For 13 crystals that contain fluorine, band gaps were calculated with PBEsol+U using VASP 6.6.1. The results are tabulated below. All structures had been relaxed with PBEsol before these calculations. The mean atomic mass is not a calculated result but follows from the formula.

| crystal | structure | band gap (eV) | mean atomic mass (u) |
|---|---|---|---|
| CuF2 | rutile | 0.000 | 33.8 |
| CuIrF8 | Imm2 | 0.000 | 40.8 |
| KFeF3 | cubic perovskite | 0.000 | 30.4 |
| CrNF | Cmmm | 0.000 | 28.3 |
| MnCrN2F2 | Cmmm | 0.000 | 28.8 |
| CoCuF8 | C2 | 0.351 | 27.4 |
| In2NiF4 | I4/mmm | 2.117 | 52.0 |
| KCdF3 | cubic perovskite | 2.934 | 41.7 |
| CoF2 | rutile | 3.495 | 32.3 |
| ZnF2 | rutile | 4.301 | 34.5 |
| KNiF3 | I4/mcm | 4.304 | 31.0 |
| KZnF3 | cubic perovskite | 4.611 | 32.3 |
| AlNiF5 | Immm | 4.821 | 25.8 |

The 3 crystals that contain copper have a mean band gap of 0.117 eV, the others one of 2.658 eV. There is no evident relation between the band gap and the mean atomic mass among the crystals listed.